### Calculated density and volume per atom of crystals that contain rubidium

For 8 crystals that contain rubidium, the density and volume per atom were calculated with PBE, using the unnamed code, and are collected in the table that follows.

```
crystal,structure,density (g/cm³),volume per atom (Å³)
RbNbTe2,P-6m2,6.02,29.91
RbOs2,CdI2 type,9.10,28.33
RbBr,rock salt,3.18,43.20
RbOs,P6/mmm,6.99,32.74
Rb2H,P4_2/nmc,1.78,53.51
Rb2Ru,cubic Laves,4.32,34.83
RbCl2,P4/mmm,2.46,35.26
RbBr2,R-3m,3.07,44.18
```

Among these crystals, Rb2H has the largest volume per atom and RbOs2 the smallest. A higher density is generally accompanied by a smaller volume per atom in this table. One exception is RbBr. Its density of 3.18 g/cm³ exceeds the 2.46 g/cm³ of RbCl2, while its volume per atom, at 43.20 Å³, is larger than that of RbCl2, at 35.26 Å³. The atoms of RbBr have a mean mass of 82.69 u, compared with 52.12 u for those of RbCl2. This difference in mass is what makes RbBr denser than RbCl2, even though each atom of RbBr occupies more volume.